We start from a table of 10 crystals of space group P3m1. The columns give the densities of states near the Fermi level, which were obtained from r2SCAN calculations run in VASP 6.6.1. The structures used here were relaxed beforehand with PBE. One column is different: the mean atomic mass is simply taken from the formula of each crystal.

| crystal | mean atomic mass (u) | DOS within 0.2 eV of the Fermi level (states/eV per atom) |
|---|---|---|
| CoNiRuSi6 | 43.0 | 0.329 |
| CoPdRuSi6 | 48.3 | 0.314 |
| Ga3AsPN | 54.8 | 0.077 |
| RuMoN2 | 56.3 | 0.646 |
| AlGaSbN | 58.1 | 0.313 |
| Ge4PbC3 | 66.7 | 0.193 |
| In2BAs2N | 67.4 | 0.114 |
| Ge3Sn | 84.1 | 0.050 |
| Sr2GaIn2Pb | 113.6 | 0.488 |
| Ge2SnPb2C | 115.1 | 0.392 |

Reading down the density of states near the Fermi level column, RuMoN2 has the highest value at 0.646 states/eV per atom, and Ge3Sn has the lowest at 0.050 states/eV per atom. Plotting mean atomic mass against density of states near the Fermi level for this table would show a scatter without a clear trend. The mean density of states near the Fermi level is 0.430 states/eV per atom for the 3 crystals that contain ruthenium and 0.232 states/eV per atom for those that do not.